We take 18 crystals that contain mercury and compare their band gap on the k-point mesh and maximum atomic spin moment, calculated with r2SCAN using VASP. The crystal structures were relaxed beforehand with PBE+U, a different method from the one used here. A gap below 0.1 eV counts as zero. Mean atomic mass is read off the composition, so it is not a result of the runs.

```
crystal             mean atomic mass (u)  gap on the k-point mesh (eV)  max. spin moment of an atom (μB)
MnHgF4 (I4/mcm)                       55                          0.62                               4.6
Cs4Mn3HgF12 (R-3m)                    56                          1.08                               4.6
RbMnHg3F9 (P-6c2)                     65                          0.23                               4.6
Cs2MnHgF6 (I4/mmm)                    64                          0.73                               4.5
Mn5HgO8 (F-43m)                       43                          0.00                               4.5
Mn2Hg2OF6 (Fd-3m)                     58                          0.00                               4.5
V8MnHg3O16 (Pm)                       47                          0.23                               4.5
V3Mn4HgO12 (R-3)                      38                          0.00                               4.4
FeAgHgF6 (P-31c)                      53                          1.31                               4.3
Mn7HgO12 (R-3)                        39                          0.00                               3.9
RbMnHgF6 (Imma)                       51                          1.15                               3.7
LiCrHgF6 (P-31c)                      42                          2.17                               2.9
CrHg2O3 (C2/c)                        84                          0.18                               2.8
CoHg4O5 (C2/m)                        94                          0.00                               2.7
ZnCrHgO4 (P4_322)                     55                          0.00                               2.2
CsNiHgF6 (Imma)                       56                          0.80                               2.2
InNiHgO4 (Imma)                       63                          0.00                               1.0
VAg5HgO6 (P-31c)                      68                          0.38                               0.0
```

Knowing the maximum atomic spin moment here tells you little about the band gap on the k-point mesh.